Crystals of space group R-3: Poisson's ratio, Young's modulus and electronic permittivity

We ran PBE calculations in VASP 6.6.1 for 10 crystals of space group R-3. The table shows the resulting Poisson's ratio, Young's modulus and electronic permittivity.

```
crystal    Poisson's ratio  Young's modulus (GPa)  electronic relative permittivity
WSO6                  0.09                    306                              6.96
Li2TaNbO6             0.22                    240                              5.87
ZnGeCl6               0.28                     36                              4.74
Li2TaSbO6             0.22                    252                              4.65
Y2ScAlO6              0.27                    196                              4.45
LiNbO3                0.32                     90                              4.39
ZnSnCl6               0.25                     35                              4.30
ZnSiCl6               0.29                     39                              4.16
MgHfO3                0.28                    193                              3.89
LaScB2O6              0.34                    131                              3.69
```

A higher electronic permittivity tends to go with a lower Poisson's ratio. Compare ZnGeCl6 and ZnSnCl6. ZnGeCl6 has a higher electronic permittivity (4.74, against 4.30 for ZnSnCl6), but a higher Poisson's ratio (0.28, against 0.25). The highest electronic permittivity is found for WSO6 (6.96), the lowest electronic permittivity for LaScB2O6 (3.69).